This table holds calculated mean nearest-neighbour distance and density for 18 crystals of four elements. The method was PBE+D3(BJ), and the program Quantum ESPRESSO 7.5. The mean atomic mass requires no calculation of the kind described here. It is fixed by the formula.

| crystal | structure | mean atomic mass (u) | mean nearest-neighbour distance (Å) | density (g/cm³) |
|---|---|---|---|---|
| Al2B4SbN5 | P3m1 | 24.1 | 1.7050 | 3.5 |
| Mg4SiSnO8 | F-43m | 26.6 | 1.8768 | 4.2 |
| InB3P2N2 | P2_1/m | 29.7 | 1.7251 | 3.6 |
| Al2GaInN4 | Pm | 36.8 | 1.9239 | 5.1 |
| RbNaI2O8 | R3m | 40.9 | 1.9188 | 2.3 |
| In2CdSiO6 | P-6m2 | 46.6 | 1.9452 | 6.0 |
| Ga2CdSnO6 | P-3m1 | 46.7 | 1.9718 | 6.3 |
| Zn3Cu3S5O | P3m1 | 46.9 | 2.1396 | 4.5 |
| InBSbN | Cm | 65.3 | 1.7941 | 6.0 |
| SrSbSe2F | P4/nmm | 77.3 | 2.5966 | 5.4 |
| Zn3Pb2P2O2 | I4/mmm | 78.3 | 2.3604 | 7.9 |
| Cd4TeSeS2 | I-42m | 90.0 | 2.6038 | 5.3 |
| Bi2SeSCl2 | Pmc2_1 | 100.0 | 2.7750 | 6.3 |
| In4Te2SeS | Pm | 103.2 | 2.6700 | 5.4 |
| SrPbPI | Pmm2 | 113.2 | 2.8774 | 4.4 |
| CdHgI2Br2 | P-4m2 | 121.1 | 2.7426 | 5.5 |
| BiSb3Te5S | Cm | 124.4 | 2.9900 | 6.8 |
| Bi2Sb2Te3Se3 | Cm | 128.1 | 2.9217 | 7.2 |

Of all entries, BiSb3Te5S has the largest mean nearest-neighbour distance (2.9900 Å) and Al2B4SbN5 the smallest (1.7050 Å). In general, the mean nearest-neighbour distance is larger where the mean atomic mass is higher. Against the tendency, InBSbN shows a higher mean atomic mass than Al2GaInN4 (65.3 u against 36.8 u) together with a smaller mean nearest-neighbour distance (1.7941 Å against 1.9239 Å). Calculations of this kind do not show whether all of these crystals can be made, and some of them exist only on paper.